The table below collects the outward shift of the neighbours, defect formation energy and maximum shift of a host atom of 11 point defects in crystals that contain zirconium, all of them calculated with PET-MAD-S 1.6 in UPET 0.3.1.

\begin{tabular}{lrrrrr}
\hline
crystal & crystal structure & defect & mean outward shift of neighbours (Å) & defect formation energy (eV) & max. shift of a host atom (Å) \\
\hline
Zr3TiPt4Si4 & Pm & Ti-on-Zr antisite (next to 6 Pt, 5 Si, 2 Ti and 2 Zr), cell of 24 atoms & -0.02 & 0.51 & 0.059 \\
Zr4Hf3Sn & Pmm2 & Hf vacancy (site 3 of 3), cell of 31 atoms & -0.02 & 2.51 & 0.060 \\
ZrTi2N3 & P-3m1 & Zr-on-Ti antisite, cell of 24 atoms & 0.06 & 0.28 & 0.060 \\
Zr3HfTiN5 & R3m & N vacancy (site 2 of 5), cell of 39 atoms & 0.04 & 3.15 & 0.067 \\
Zr2TaGe2 & P4/mbm & Ta vacancy, cell of 39 atoms & 0.00 & 1.72 & 0.076 \\
ZrNb3C2N2 & P3m1 & N vacancy (next to 6 Nb), cell of 31 atoms & 0.01 & 2.30 & 0.090 \\
ZrTi3N4 & Pm-3m & Zr vacancy, cell of 31 atoms & -0.03 & 3.51 & 0.111 \\
ZrHf2CN2 & Imm2 & Hf vacancy (site 2 of 2), −1\% biaxial strain in the (001) plane, cell of 29 atoms & 0.10 & 3.75 & 0.119 \\
Zr2HfCN2 & P3m1 & Zr vacancy (next to 3 C and 3 N), cell of 23 atoms & 0.09 & 5.09 & 0.126 \\
ZrNbCN & P3m1 & Nb vacancy, cell of 35 atoms & 0.11 & 5.53 & 0.141 \\
Zr4MoC5 & R-3m & Zr vacancy (site 1 of 2), cell of 29 atoms & 0.08 & 7.42 & 0.261 \\
\hline
\end{tabular}

Comparing the maximum shift of a host atom with the defect formation energy, one finds that the two mostly rise together, a larger maximum shift of a host atom going with a higher defect formation energy in most of the table. Compare the Ta vacancy in Zr2TaGe2 and the Hf vacancy in Zr4Hf3Sn. Although the maximum shift of a host atom of the Ta vacancy in Zr2TaGe2 is larger (0.076 Å against 0.060 Å), its defect formation energy (1.72 eV) is lower than the 2.51 eV of the Hf vacancy in Zr4Hf3Sn. Grouping the crystals shows a mean defect formation energy of 4.82 eV for the 5 that contain carbon, set against 1.95 eV for all the others.